For 8 crystals that contain iodine, we calculated the mean nearest-neighbour distance and minimum direct gap with PW91, using GPAW, and collect the results in the following table. Unlike the other columns, the mean atomic mass does not come from the calculations but simply from the formula.

```
crystal  structure  mean atomic mass (u)  mean nearest-neighbour distance (Å)  minimum direct gap (eV)
Cs2SnI6      Fm-3m                   127                               3.2069                    0.215
LiNiIO6       P312                    32                               1.9365                    1.227
TlI      CsCl type                   166                               3.6909                    2.029
RbI      CsCl type                   106                               3.8786                    3.593
NaI      rock salt                    75                               3.2629                    3.600
KI       CsCl type                    83                               3.7510                    3.627
Cs4I3Br      Im-3m                   124                               3.9806                    3.776
CsI      CsCl type                   130                               4.0326                    3.801
```

The minimum direct gap is largest for CsI (3.801 eV) and smallest for Cs2SnI6 (0.215 eV). Looking down the table, one sees that the minimum direct gap mostly follows the mean nearest-neighbour distance: crystals with a larger mean nearest-neighbour distance usually have a larger minimum direct gap. Cs2SnI6 is an exception to this trend: its mean nearest-neighbour distance is larger than that of LiNiIO6 (3.2069 Å against 1.9365 Å), yet its minimum direct gap is smaller (0.215 eV against 1.227 eV). Although the mean nearest-neighbour distance of Cs2SnI6 (3.2069 Å) is close to that of NaI (3.2629 Å), the two differ clearly in minimum direct gap, with 0.215 eV and 3.600 eV.